### Data set: point defects in crystals that contain tungsten and their density of states near the Fermi level and substitution energy

This exercise uses calculated data for 10 point defects in crystals that contain tungsten. The table gives density of states near the Fermi level and substitution energy, obtained with PBEsol in Quantum ESPRESSO 7.5.

```
crystal  crystal structure                                                               defect  DOS within 0.4 eV of the Fermi level (states/eV per atom)  substitution energy (eV)
W2MoSi6               Fmmm                                           Ge-doped, cell of 27 atoms                                                        0.1                      0.71
WSi2                I4/mmm  Mo-doped, −3.6% biaxial strain in the (001) plane, cell of 27 atoms                                                        0.2                     -0.54
Ti3W3C5                 Cm                                            V-doped, cell of 33 atoms                                                        0.4                      1.15
ZrWN2                P-6m2                                           Ti-doped, cell of 32 atoms                                                        0.4                     -0.34
YTaW4                F-43m                                           Mo-doped, cell of 24 atoms                                                        0.5                      0.90
TaWMoN3               P3m1                                           Bi-doped, cell of 24 atoms                                                        0.5                      6.45
Ta2RuW              P4/mmm                                           Hf-doped, cell of 32 atoms                                                        0.5                     -0.23
WMo3N4                Fmm2                                            O-doped, cell of 24 atoms                                                        0.5                     -0.13
WN                wurtzite                                            O-doped, cell of 36 atoms                                                        0.6                     -1.70
TiW2             CdI2 type                                           Zr-doped, cell of 27 atoms                                                        0.9                      0.68
```

We look for a trend between the substitution energy and the density of states near the Fermi level. This table shows none. Look at the column for the density of states near the Fermi level. Its largest entry, 0.9 states/eV per atom, is that of Zr-doped TiW2. Its smallest entry, 0.1 states/eV per atom, is that of Ge-doped W2MoSi6. The defects are neutral. Their energies are for atoms exchanged with the pure elements.